Below are the transverse speed of sound, elastic constant C44 and formation energy of 7 crystals of space group P3m1. These were computed, not measured. We used PET-OMAD-S as run in UPET 0.3.1.

```
crystal      transverse speed of sound (km/s)  C44 (GPa)  formation energy (eV/atom)
ZrHfTiN3                                 3.93        187                     −1.9357
TaWMoAs3                                 2.90        156                     −0.2567
AlGa2Sb2As                               2.39         26                     −0.1791
Cd8TeSe3S4                               1.68         13                     −0.5578
Cd8Te3SeS4                               1.53         10                     −0.4905
Ga3In2AuBi6                              1.14          8                      0.1208
TaGe2Sn                                  0.95          4                      0.6002
```

The highest formation energy belonged to TaGe2Sn. It came to 0.6002 eV/atom. The lowest belonged to ZrHfTiN3, at −1.9357 eV/atom. A higher elastic constant C44 generally went with a lower formation energy. This was a tendency, not a strict rule. The tendency failed for TaWMoAs3 and Cd8TeSe3S4. TaWMoAs3 had a higher elastic constant C44 (156 GPa against 13 GPa). But its formation energy of −0.2567 eV/atom was higher than the −0.5578 eV/atom of Cd8TeSe3S4.

Whether each crystal can be made was not settled by these calculations. Some are paper crystals only.